# Density and elastic constant C12 in crystals with the half-Heusler structure

The density and elastic constant C12 of 8 crystals with the half-Heusler structure follow. They were calculated with GPAW, using LDA.

```
crystal  density (g/cm³)  C12 (GPa)
ScNiSb               7.1      69.57
CaLiBi               4.8      20.54
LiAlSi               2.1      35.66
TiAlAu               8.4     110.56
LiPbBi               7.5      34.05
YCdPb                8.5      52.39
ScRhS                6.1     127.71
YZnPb                8.6      43.43
```

The density ranges from 2.1 g/cm³ for LiAlSi to 8.6 g/cm³ for YZnPb. The elastic constant C12 does not predict the density here. No clear tendency is visible. For the 3 crystals that contain lithium, the density averages 4.8 g/cm³. The remaining crystals average 7.7 g/cm³.